The table lists the maximum gap near the Fermi level and maximum atomic spin moment of 8 point defects in crystals that contain magnesium, as calculated with optB88-vdW in SIESTA 5.4.2. The structures used here had been relaxed beforehand with r2SCAN.

| crystal | crystal structure | defect | max. gap near the Fermi level (eV) | max. spin moment of an atom (μB) |
|---|---|---|---|---|
| MgO | rock salt | Au-doped, cell of 32 atoms | 1.761 | 0.47 |
| Mg3Te2Se | I-4m2 | 16.7% Mn | 1.592 | 4.42 |
| Mg2ZnO3 | P2_1/m | Zn vacancy, cell of 23 atoms | 3.549 | 0.25 |
| MgZn2O3 | I-4m2 | Mg vacancy, cell of 29 atoms | 1.747 | 0.29 |
| Mg3MoN4 | Pmn2_1 | Ag-doped, cell of 32 atoms | 2.330 | 0.22 |
| Mg2Zn3O5 | R-3m | Ag-doped, cell of 40 atoms | 0.903 | 0.35 |
| Na2MgC2O6 | R-3 | Ga-doped, cell of 44 atoms | 4.465 | 0.15 |
| K6MgO4 | P6_3mc | K-on-Mg antisite, cell of 44 atoms | 1.918 | 0.21 |

The maximum atomic spin moment ranges from 0.15 μB for Ga-doped Na2MgC2O6 to 4.42 μB for Mg3Te2Se with 16.7% Mn. Where the maximum atomic spin moment is larger, the maximum gap near the Fermi level is mostly smaller. An exception is found in the Zn vacancy in Mg2ZnO3 and the K-on-Mg antisite in K6MgO4: the maximum atomic spin moment of the Zn vacancy in Mg2ZnO3 is larger (0.25 μB against 0.21 μB), yet its maximum gap near the Fermi level is larger (3.549 eV against 1.918 eV).